Calculated values of Fermi velocity, volume per atom and density for crystals of space group P-6m2 that contain tungsten

The Fermi velocity, volume per atom and density shown in the table for 8 crystals of space group P-6m2 that contain tungsten are not measured but computed, using PBE as implemented in GPAW. While the other values are calculated, the mean atomic mass simply follows from the chemical formula of each crystal.

```
crystal,mean Fermi velocity (×10⁵ m/s),volume per atom (Å³),mean atomic mass (u),density (g/cm³)
TiWSi2,4.43,15.02,72,8.0
TiAlW,4.92,16.01,86,8.9
HfWC2,3.18,11.70,97,13.7
NbAlW,4.39,16.89,101,10.0
VWSb2,2.69,19.47,120,10.2
HfAlW,5.95,17.91,130,12.0
NbWSb2,3.32,20.58,130,10.5
TaWSb2,3.52,20.58,152,12.3
```

If we separate out the 3 crystals that contain antimony, their mean volume per atom is 20.21 Å³, while the others average 15.51 Å³. On the whole, the mean atomic mass and the volume per atom rise together: where the mean atomic mass is higher, the volume per atom is mostly larger too, with some exceptions. Compare HfWC2 with TiWSi2: HfWC2 has the higher mean atomic mass, 97 u against 72 u, while its volume per atom of 11.70 Å³ is smaller than the 15.02 Å³ of TiWSi2.